**Calculated gap between filled and empty levels, distance to the site's neighbours and maximum atomic spin moment of point defects in crystals that contain germanium**

Calculations with PBE in Quantum ESPRESSO gave the gap between filled and empty levels, distance to the site's neighbours and maximum atomic spin moment of 8 point defects in crystals that contain germanium, which the table reports.

```json
[
  {"crystal": "HfGeO4", "crystal structure": "I4_1/a", "defect": "25% Al", "gap between filled and empty levels (eV)": 0.000, "mean distance to neighbours (Å)": 1.815, "max. spin moment of an atom (μB)": 0.1},
  {"crystal": "Mg2GeSnO6", "crystal structure": "R3", "defect": "Sb-doped, cell of 40 atoms", "gap between filled and empty levels (eV)": 0.000, "mean distance to neighbours (Å)": 2.150, "max. spin moment of an atom (μB)": 0.1},
  {"crystal": "MgZnGe2O6", "crystal structure": "R3", "defect": "25% Ga", "gap between filled and empty levels (eV)": 0.000, "mean distance to neighbours (Å)": 2.000, "max. spin moment of an atom (μB)": 0.1},
  {"crystal": "GeSnO4", "crystal structure": "P2/c", "defect": "Al-doped, cell of 24 atoms", "gap between filled and empty levels (eV)": 0.000, "mean distance to neighbours (Å)": 1.930, "max. spin moment of an atom (μB)": 0.2},
  {"crystal": "Al4GeO8", "crystal structure": "C2/m", "defect": "12.5% Zn", "gap between filled and empty levels (eV)": 0.066, "mean distance to neighbours (Å)": 1.927, "max. spin moment of an atom (μB)": 0.2},
  {"crystal": "MgGeO3", "crystal structure": "C2/c", "defect": "25% Li", "gap between filled and empty levels (eV)": 0.326, "mean distance to neighbours (Å)": 2.142, "max. spin moment of an atom (μB)": 0.3},
  {"crystal": "Ge3N4", "crystal structure": "I-43d", "defect": "C-doped, cell of 28 atoms", "gap between filled and empty levels (eV)": 0.875, "mean distance to neighbours (Å)": 1.919, "max. spin moment of an atom (μB)": 0.4},
  {"crystal": "CrGeTe3", "crystal structure": "–", "defect": "25% V, sheet", "gap between filled and empty levels (eV)": 0.029, "mean distance to neighbours (Å)": 2.805, "max. spin moment of an atom (μB)": 3.1}
]
```

Crystals with a larger maximum atomic spin moment tend to have a larger gap between filled and empty levels. Compared with MgGeO3 with 25% Li, CrGeTe3 with 25% V has a larger maximum atomic spin moment (3.1 μB against 0.3 μB) but a gap between filled and empty levels that is smaller (0.029 eV against 0.326 eV). This pair runs against the tendency.